Below are 10 films that contain calcium. Their surface energy and density of states near the Fermi level were calculated using PBE as implemented in CP2K 2026.2.

| crystal | crystal structure | film | surface energy (J/m²) | DOS within 0.2 eV of the Fermi level (states/eV per atom) |
|---|---|---|---|---|
| CaZrCu2Sn2(11-20) | R3m | 6.7 Å | 1.23 | 0.8 |
| CaCu2Si2(100) | I4/mmm | 8.1 Å | 1.21 | 0.4 |
| CaNi2As2(100) | I4/mmm | 6.2 Å | 0.99 | 0.6 |
| CaSiGe(11-20) | R3m | 7.8 Å | 0.93 | 0.4 |
| CaZrSb2(11-20) | R-3m | 6.3 Å | 0.89 | 0.9 |
| CaSi2(11-20) | CdI2 type | 3.9 Å | 0.86 | 0.4 |
| CaSi(001) | Cmcm | 7.7 Å | 0.84 | 0.5 |
| CaSn(100) | Cmcm | 4.8 Å | 0.82 | 1.4 |
| Ca2N(11-20) | R-3m | 3.6 Å | 0.63 | 0.3 |
| Ca2CdPd(010) | Amm2 | 6.2 Å | 0.62 | 0.5 |

At the top end, CaSn(100) reaches a density of states near the Fermi level of 1.4 states/eV per atom, and at the bottom end Ca2N(11-20) has 0.3 states/eV per atom. The values give no clear sign that density of states near the Fermi level and surface energy are connected in this set.